**Calculated density and mean nearest-neighbour distance for crystals that contain hafnium**

I calculated the density and mean nearest-neighbour distance for 19 crystals that contain hafnium with CHGNet 0.3.0, using the chgnet package, and put the results in the table below. Mean atomic mass is just worked out from the formula, so it isn't a computed result like the other columns.

| crystal | density (g/cm³) | mean nearest-neighbour distance (Å) | mean atomic mass (u) |
|---|---|---|---|
| HfMoN2 (P-6m2) | 11.77 | 2.196 | 75.6 |
| HfO2 (P2_1/c) | 9.95 | 2.077 | 70.2 |
| Hf3WO8 (P1) | 9.88 | 2.075 | 70.6 |
| Hf3Nb2Cr3N8 (Pm) | 9.87 | 2.125 | 61.8 |
| Hf3Al3C5 (P6_3/mmc) | 8.49 | 2.142 | 61.5 |
| LiHf2BiO6 (I-42m) | 8.43 | 2.159 | 66.9 |
| BaHf2SnO6 (Pmm2) | 7.99 | 2.181 | 70.9 |
| HfSn3O8 (P-4m2) | 7.82 | 2.062 | 55.2 |
| BaSrHf2O6 (Fm-3m) | 7.74 | 2.260 | 67.8 |
| HfSiC2 (P6_3mc) | 7.52 | 1.941 | 57.6 |
| HfVO4 (P-4m2) | 7.38 | 1.960 | 48.9 |
| HfTi2TaO8 (Cmmm) | 6.95 | 2.008 | 48.6 |
| HfTiO4 (P-42_1m) | 6.89 | 1.995 | 48.4 |
| Sr3Hf2O7 (I4/mmm) | 6.76 | 2.199 | 61.0 |
| Sr2ZrHfO6 (I4/m) | 6.35 | 2.198 | 54.1 |
| HfTi3O8 (Immm) | 5.57 | 1.979 | 37.5 |
| ZrHfSi2O8 (C222) | 5.41 | 1.850 | 37.8 |
| HfNbV2O8 (P2) | 5.40 | 1.965 | 41.8 |
| HfTiV2O8 (P2) | 5.15 | 1.922 | 38.0 |

There is a general tendency for the mean atomic mass to be higher where the density is higher, with some exceptions. Hf3Nb2Cr3N8 doesn't fit that tendency. Its density is higher than that of BaHf2SnO6 (9.87 g/cm³ against 7.99 g/cm³), yet its mean atomic mass is lower (61.8 u against 70.9 u). More room per atom is what makes BaHf2SnO6 less dense than Hf3Nb2Cr3N8: 14.7 Å³ versus 10.4 Å³. That outweighs the heavier atoms of BaHf2SnO6, since density is just mean atomic mass over volume per atom. At the top end for density is HfMoN2 with 11.77 g/cm³. At the bottom is HfTiV2O8 with 5.15 g/cm³. The mean density is 7.18 g/cm³ among the 15 crystals that contain oxygen and 9.41 g/cm³ among the remaining ones.